**Comparison of degree of spin polarisation near the Fermi level, density of states near the Fermi level, maximum atomic spin moment and formation energy across crystals that contain oxygen**

For 9 crystals that contain oxygen, the degree of spin polarisation near the Fermi level, density of states near the Fermi level, maximum atomic spin moment and formation energy were calculated with PBEsol in Quantum ESPRESSO. The results follow. It should be kept in mind that such calculations do not establish whether these crystals can all be made. Some exist only on paper.

```
crystal    structure  degree of spin polarisation (%)  DOS within 0.2 eV of the Fermi level (states/eV per atom)  max. spin moment of an atom (μB)  formation energy (eV/atom)
La2HfNiO6     P4/mmm                            11.80                                                      0.177                              0.42                       −2.88
Ca2Ir2O5      P4/mmm                            26.16                                                      0.637                              0.45                       −1.43
Mn3NiO        P4/mmm                            32.40                                                      1.194                              2.79                       −0.14
Y2Co2S3O3      P-4m2                            34.00                                                      0.637                              0.50                       −1.52
BaCoCO2       P4/mmm                            44.44                                                      0.699                              0.80                       −0.62
Sr2MnAlO6     P4/mmm                            66.41                                                      0.557                              1.87                       −2.57
La2VCoO6      P4/mmm                            80.35                                                      0.497                              0.91                       −2.68
KLaRuSnO6      F-43m                            92.94                                                      0.408                              1.02                       −1.87
VMnB2O6          R-3                           100.00                                                      0.441                              3.77                       −2.23
```

The formation energy ranges from −2.88 eV/atom for La2HfNiO6 to −0.14 eV/atom for Mn3NiO. Crystals with a higher density of states near the Fermi level tend to have a higher formation energy as well. The trend does not hold for Sr2MnAlO6 against KLaRuSnO6. Although Sr2MnAlO6 has a higher density of states near the Fermi level, 0.557 states/eV per atom compared with 0.408 states/eV per atom, its formation energy of −2.57 eV/atom is lower than the −1.87 eV/atom of KLaRuSnO6. Crystals that contain lanthanum, 3 in number, show a mean formation energy of −2.48 eV/atom, while the others show −1.42 eV/atom.